**Outward shift of the neighbours and maximum shift of a host atom of germanium vacancies**

The following table collects outward shift of the neighbours and maximum shift of a host atom for 11 germanium vacancies. These are calculated values, obtained with SevenNet-l3i5 using SevenNet.

| crystal | crystal structure | defect | mean outward shift of neighbours (Å) | max. shift of a host atom (Å) |
|---|---|---|---|---|
| HfTiSiGe | Pm | Ge vacancy (next to 3 Hf, 2 Si and 4 Ti), cell of 31 atoms | -0.043 | 0.200 |
| Ti2SiGe | P2/m | Ge vacancy, cell of 23 atoms | -0.020 | 0.250 |
| GeC | P6_3mc | Ge vacancy (site 1 of 2), −2% biaxial strain in the (0001) plane, cell of 31 atoms | 0.288 | 0.344 |
| SiGe | zinc blende | Ge vacancy, cell of 31 atoms | -0.364 | 0.364 |
| SiGe7 | Cmm2 | Ge vacancy (site 3 of 5), cell of 31 atoms | -0.391 | 0.406 |
| GeSn | Pmma | Ge vacancy, cell of 31 atoms | -0.373 | 0.418 |
| HfGeO4 | Cmmm | Ge vacancy, cell of 47 atoms | 0.283 | 0.422 |
| Si7Ge5 | Cm | Ge vacancy (site 2 of 5), cell of 35 atoms | -0.335 | 0.431 |
| Si2Ge3Sn | Imm2 | Ge vacancy (next to 2 Ge and 2 Sn), cell of 29 atoms | -0.369 | 0.434 |
| Si3Ge4Sn3 | Cm | Ge vacancy (next to 3 Ge and 1 Si), cell of 29 atoms | -0.592 | 2.115 |
| Si7Ge8Sn | Pm | Ge vacancy (site 5 of 8), cell of 31 atoms | -0.618 | 2.178 |

Among the crystals in the table, the Ge vacancy in Si7Ge8Sn has the largest maximum shift of a host atom (2.178 Å), and the Ge vacancy in HfTiSiGe has the smallest maximum shift of a host atom (0.200 Å). Crystals with a larger outward shift of the neighbours tend to have a smaller maximum shift of a host atom. The Ge vacancy in HfGeO4 and the Ge vacancy in SiGe are one example that goes against this tendency. The Ge vacancy in HfGeO4 has the larger outward shift of the neighbours (0.283 Å against -0.364 Å), but its maximum shift of a host atom is larger: 0.422 Å against 0.364 Å. The 4 crystals that contain tin have a mean maximum shift of a host atom of 1.286 Å, while the others average 0.345 Å.